Crystals of space group I-4: lattice parameter a and effective electron mass

We compute the lattice parameter a and effective electron mass of 6 crystals of space group I-4 with revPBE, using SIESTA, and collect the results in the table.

| crystal | a (Å) | electron mass (mₑ) |
|---|---|---|
| GaInCdSe4 | 5.949 | 0.140 |
| ZrZnCu2S4 | 5.509 | 0.658 |
| GeSnO4 | 5.456 | 0.629 |
| SnSiO4 | 5.263 | 0.727 |
| ZrHfGe2O8 | 4.941 | 0.743 |
| SnCO4 | 4.880 | 0.683 |

A larger effective electron mass tends to go with a smaller lattice parameter a in this set. One exception involves ZrZnCu2S4 and GeSnO4. The effective electron mass of ZrZnCu2S4 is larger (0.658 mₑ against 0.629 mₑ), but its lattice parameter a is larger (5.509 Å against 5.456 Å). At 0.743 mₑ, the effective electron mass of ZrHfGe2O8 exceeds that of every other crystal here, and at 0.140 mₑ, the effective electron mass of GaInCdSe4 falls below all the rest.